The table collects calculated net spin moment per atom and density for 6 crystals that contain platinum. The method was PBE, and the program VASP 6.6.1.

| crystal | structure | net moment per atom (μB) | density (g/cm³) |
|---|---|---|---|
| Al2CoPtMo12 | Fm-3 | 0.038 | 9.937 |
| Al5CoNi2PtRu | Amm2 | 0.108 | 7.841 |
| MnPt4 | I4/mmm | 0.765 | 18.170 |
| MnNi4Pd2Pt | Pmmm | 0.867 | 11.123 |
| Co2NiPdPt2 | C2/m | 0.931 | 13.927 |
| Mn2Ni9Pt | P4/mmm | 1.056 | 9.859 |

Of all the crystals listed, MnPt4 has the highest density (18.170 g/cm³) and Al5CoNi2PtRu the lowest (7.841 g/cm³). In this table, density and net spin moment per atom show no clear relation to each other.